For 15 crystals that contain magnesium we calculated effective electron mass, effective hole mass and band gap with LAK, using VASP, and collected the results in the table. These calculations start from structures that had already been relaxed with r2SCAN. The mean atomic mass is not a result of the calculations. It follows directly from the formula. Whether all of these crystals can be made is not something these calculations tell us, and some are known only on paper.

```
crystal,electron mass (mₑ),mean atomic mass (u),hole mass (mₑ),band gap (eV)
Mg4Si3GeN8 (P1),0.35,22.89,1.613,4.8
Mg2PbS3O12 (P6_3/m),1.50,30.22,2.504,4.8
Mg3Zn5S8 (Pm),0.25,41.02,0.626,3.6
Na2Mg2SbP (Cm),0.20,41.22,0.425,1.1
MgZn3Cl8 (P1),0.45,42.00,1.445,5.1
MgTaNbO6 (P-42_1m),2.04,43.79,2.013,3.0
MgZnSe2 (Cm),0.20,61.91,0.503,3.0
Mg2SiGeSe6 (R3),0.39,62.32,0.548,0.9
Mg3Zn5Se8 (Pm),0.18,64.47,0.463,2.8
MgCd4HgS6 (Cm),0.19,72.24,0.511,1.8
MgCd4HgSe3S3 (Cm),0.15,83.97,0.404,1.5
Mg3Zn5Te8 (Pm),0.17,88.79,0.382,2.3
Mg4HgTe5 (I-4),0.23,93.58,0.424,2.3
MgHg3S4 (Pm),0.12,94.29,0.288,0.8
MgCd4HgSe6 (Cm),0.13,95.70,0.348,1.3
```

Of all entries, MgTaNbO6 has the largest effective electron mass (2.04 mₑ) and MgHg3S4 the smallest effective electron mass (0.12 mₑ). There is a tendency for the effective hole mass to be larger in crystals whose effective electron mass is larger.

Mg4HgTe5 and MgCd4HgS6 go against this. The effective electron mass is 0.23 mₑ for Mg4HgTe5 and 0.19 mₑ for MgCd4HgS6, while the effective hole mass is 0.424 mₑ for Mg4HgTe5 and 0.511 mₑ for MgCd4HgS6, so Mg4HgTe5 has the smaller effective hole mass despite its larger effective electron mass. The effective electron mass drops steadily along Mg3Zn5S8 0.25 mₑ, Mg3Zn5Se8 0.18 mₑ, Mg3Zn5Te8 0.17 mₑ, where a single element is replaced by the next one down its group.